I ran PET-OMat-S calculations in UPET 0.3.1 on 11 crystals of space group I4mm, and the table below collects their elastic constant C33, elastic constant C11 and Poisson's ratio.

\begin{tabular}{lrrr}
\hline
crystal & C33 (GPa) & C11 (GPa) & Poisson's ratio \\
\hline
Ti7C3N4 & 513.4 & 477.0 & 0.224 \\
NbWMoSi6 & 425.8 & 324.8 & 0.196 \\
TaW2Si3Ge3 & 412.6 & 298.6 & 0.199 \\
Fe2Ni2Pt & 262.8 & 342.5 & 0.303 \\
NiCuRu & 228.1 & 298.2 & 0.320 \\
AlNiCu & 182.6 & 159.5 & 0.377 \\
Cu2AuPdSn2 & 127.1 & 117.5 & 0.380 \\
NaRhGe3 & 109.3 & 78.1 & 0.406 \\
Ce2GaSb4As & 83.8 & 84.2 & 0.344 \\
BaGa3Cu & 74.9 & 87.0 & 0.268 \\
SrZn3Ga & 60.0 & 78.6 & 0.315 \\
\hline
\end{tabular}

On the whole, a higher elastic constant C11 mostly comes with a lower Poisson's ratio here. I note an exception in NiCuRu and BaGa3Cu. The elastic constant C11 is 298.2 GPa for NiCuRu and 87.0 GPa for BaGa3Cu, and the Poisson's ratio is 0.320 and 0.268, so the Poisson's ratio of NiCuRu is higher. I find the highest Poisson's ratio for NaRhGe3 (0.406) and the lowest for NbWMoSi6 (0.196).